For 18 crystals that contain iodine, I calculated the band gaps with WC in FLEUR, and the results are in the table below. These calculations start from structures that had already been relaxed with PBE. As for the mean atomic mass, that is taken from the formula rather than calculated.

```
crystal,band gap (eV),mean atomic mass (u)
Na4AsI (I4/mmm),0.0,48.96
Na3I2Cl (P-3m1),3.2,59.70
Cs2SnI6 (Fm-3m),0.2,127.33
Rb5ICl4 (P4/mmm),3.9,69.60
RbGeIBr2 (P4/mmm),0.4,88.96
Na4I3Cl (Pm-3m),3.7,63.51
Ti2IN (P-6m2),0.0,59.16
AgI (rock salt),0.6,117.39
Hf2Si2PI (P4mm),0.0,95.17
Cs4HI2F (Cmmm),2.9,100.68
SrIBr (P4/nmm),3.0,98.14
LiIO3 (P6_3),3.6,36.37
SnIBr (P4/nmm),1.2,108.50
Mn2PI (P-6m2),0.0,66.94
ScCu2IN2 (I-4m2),0.0,54.49
GaCu2IN2 (I-4m2),0.0,58.62
Ni2PI (P-6m2),0.0,68.81
Ag4I3Cl (Pm-3m),0.2,105.95
```

The band gap and the mean atomic mass don't seem to be related in any clear way here. A mean band gap of 2.8 eV holds for the 4 crystals that contain chlorine, compared with 0.8 eV for the others.